## Calculated band gap and ionisation energy of films that contain chlorine

The band gap and ionisation energy given here for 11 films that contain chlorine were calculated, with LAK as the method and VASP 6.6.1 as the code. The geometries used here come from an earlier relaxation with PBEsol.

```
crystal           crystal structure                    film  band gap (eV)  ionisation energy (eV)
LiCl(001)                 rock salt                  15.4 Å          6.797                    7.54
CsHClF(010)                    Ima2                   6.9 Å          5.786                    7.19
NaCl(110)                 rock salt                   4.0 Å          5.247                    6.93
RbCl(110)                 CsCl type                   8.2 Å          5.034                    5.84
BaSrH2Cl2(100)                    –  9 Å, Sr at the surface          4.551                    5.91
BaCaH2Cl2(100)                    –  9 Å, Ca at the surface          4.486                    6.32
Cs2BrCl(11-20)                 R-3m                   7.5 Å          4.320                    5.58
Sr2ICl3(010)                      –  13 Å, I at the surface          4.207                    6.94
Li3ICl2(100)                 I4/mmm                   3.9 Å          3.884                    5.66
Al2Ga2P3Cl3(100)                  –  10 Å, P at the surface          1.948                    5.79
BaPCl(010)                       Cc                   4.7 Å          1.746                    3.92
```

As a rule, the band gap tends to be larger where the ionisation energy is higher. An example that does not fit is Sr2ICl3(010), whose ionisation energy (6.94 eV) is higher than that of RbCl(110) (5.84 eV), although its band gap (4.207 eV) is smaller than that of RbCl(110) (5.034 eV). Likewise, Al2Ga2P3Cl3(100) has a higher ionisation energy than Cs2BrCl(11-20), at 5.79 eV compared with 5.58 eV, and still its band gap is smaller, with 1.948 eV for Al2Ga2P3Cl3(100) against 4.320 eV for Cs2BrCl(11-20). If we take only the 3 crystals that contain barium, the mean ionisation energy is 5.38 eV, compared with 6.43 eV for the remaining ones. Of all entries, LiCl(001) has the highest ionisation energy (7.54 eV), while BaPCl(010) has the lowest (3.92 eV). RbCl(110) and Al2Ga2P3Cl3(100) have nearly the same ionisation energy (5.84 eV and 5.79 eV), but clearly different band gap: 5.034 eV against 1.948 eV.